**Crystals that contain silver: formation energy and minimum optical phonon frequency**

Here are 13 crystals that contain silver with their formation energy and minimum optical phonon frequency. The values come from PET-OMat-S calculations run in UPET.

| crystal | structure | formation energy (eV/atom) | min. optical phonon at Γ (cm⁻¹) |
|---|---|---|---|
| Cu3Ag7Pd2Sn4 | Pm | −0.0713 | 31 |
| Co6Ag | P-3m1 | 0.1538 | 26 |
| ZnAg2Au | Pmm2 | −0.0948 | 59 |
| Co9CuAg2 | Pm | 0.1979 | 65 |
| AlCoAg2 | P3m1 | 0.0424 | 54 |
| AgPtSn2 | P-3m1 | −0.2844 | 61 |
| AlCu2Ag | P-3m1 | −0.0178 | 68 |
| Al3Ag2 | P-3m1 | 0.0231 | 59 |
| Co4AgPdSn2 | R3m | 0.1794 | −54 |
| AlCoAgSb | Pmn2_1 | 0.0266 | 29 |
| BaAg2SnS4 | C2/m | −0.6049 | 41 |
| AgPtW6 | Pm-3 | 0.2875 | 62 |
| SrAg2SnS4 | C2/m | −0.6329 | 46 |

The formation energy runs from −0.6329 eV/atom for SrAg2SnS4 up to 0.2875 eV/atom for AgPtW6. Sorting by minimum optical phonon frequency tells little about formation energy. The two look unrelated in this set. 5 of the crystals contain tin. Their formation energy averages −0.2828 eV/atom, while the others come to 0.0773 eV/atom. Phonon frequencies are listed below. The negative ones are imaginary frequencies, which means this form of the structure is not stable.